Calculations with r2SCAN in VASP provide the maximum atomic spin moments of 12 crystals of space group Cmcm, which are set out in the table below. Before these calculations were carried out, the crystal structures had been relaxed with a different method, PBE+U. Unlike the other columns, the mean atomic mass is not calculated but simply follows from the formula of each crystal.

| crystal | max. spin moment of an atom (μB) | mean atomic mass (u) |
|---|---|---|
| CsHfMnF7 | 4.7 | 49.9 |
| LiMn2F5 | 4.6 | 26.5 |
| SrMn2Si2O7 | 4.5 | 30.5 |
| KLi2FeO3 | 3.9 | 22.4 |
| KZrFeF7 | 3.7 | 31.9 |
| K3MnCuO4 | 3.6 | 33.3 |
| CsHfCoF7 | 2.8 | 50.3 |
| NaVSiO4 | 1.9 | 23.7 |
| NiAgAsO4 | 1.7 | 43.6 |
| K2VO3 | 1.0 | 29.5 |
| Na6VO5 | 1.0 | 22.4 |
| VAg3F8 | 0.9 | 43.9 |

In this table, the mean atomic mass and the maximum atomic spin moment do not appear to be related in any clear way.